Films that contain indium compared by ionisation energy, electron affinity and band gap

For 9 films that contain indium we calculated the ionisation energy, electron affinity and band gap with MS2, using GPAW 26.7.0. The results are collected in the table below. Keep in mind that the geometries come from an earlier relaxation with PBEsol.

```
crystal          crystal structure                     film  ionisation energy (eV)  electron affinity (eV)  band gap (eV)
In2SbAs(110)                     –   9 Å, Sb at the surface                     4.6                   3.876          0.697
Ga5In2N7(110)                    –  11 Å, In at the surface                     4.8                   4.423          0.349
In3SbAs2(11-20)               P3m1                    6.6 Å                     4.9                   4.582          0.333
InAs(110)              zinc blende                   12.9 Å                     5.0                   4.207          0.805
InCuSeS(11-20)                P3m1                    4.0 Å                     5.1                   3.901          1.175
GaIn3As2P2(010)                 Cm                    6.2 Å                     5.2                   4.699          0.543
GaIn2N3(110)                     –  11 Å, Ga at the surface                     5.7                   5.185          0.474
In2BN3(110)                      –   11 Å, B at the surface                     6.1                   5.835          0.281
In2O3(0001)                   R-3c                    9.7 Å                     6.6                   4.920          1.677
```

Sorting by ionisation energy and by electron affinity gives broadly similar orders, since crystals with a higher ionisation energy tend to have a larger electron affinity. InCuSeS(11-20) and Ga5In2N7(110) go against this tendency. The ionisation energy of InCuSeS(11-20) (5.1 eV) is higher than that of Ga5In2N7(110) (4.8 eV), yet its electron affinity (3.901 eV) is smaller than the electron affinity of Ga5In2N7(110) (4.423 eV).